The table below listed the minimum direct gap and volume per atom of 7 crystals of space group Cm, all calculated with r2SCAN in VASP.

```
crystal,minimum direct gap (eV),volume per atom (Å³)
Ge2As2Te4S,0.35,28.443
MgZnCdO3,1.24,13.221
MgCd2HgS4,1.52,24.890
Ta3NbO10,2.36,13.851
CaMg2CdS4,3.11,25.323
MgZr2ZnO6,3.27,11.010
GaAl3N4,4.13,10.646
```

The largest volume per atom in the table belonged to Ge2As2Te4S, at 28.443 Å³, while GaAl3N4 had the smallest volume per atom, at 10.646 Å³. On the whole, the volume per atom was smaller where the minimum direct gap was larger. For CaMg2CdS4 compared with MgZnCdO3, the tendency was reversed. The minimum direct gap was 3.11 eV against 1.24 eV, while the volume per atom was 25.323 Å³ against 13.221 Å³, so CaMg2CdS4 had the larger minimum direct gap and still the larger volume per atom. Taking only the 3 crystals that contain sulfur, we obtained a mean volume per atom of 26.219 Å³, compared with 12.182 Å³ for all others.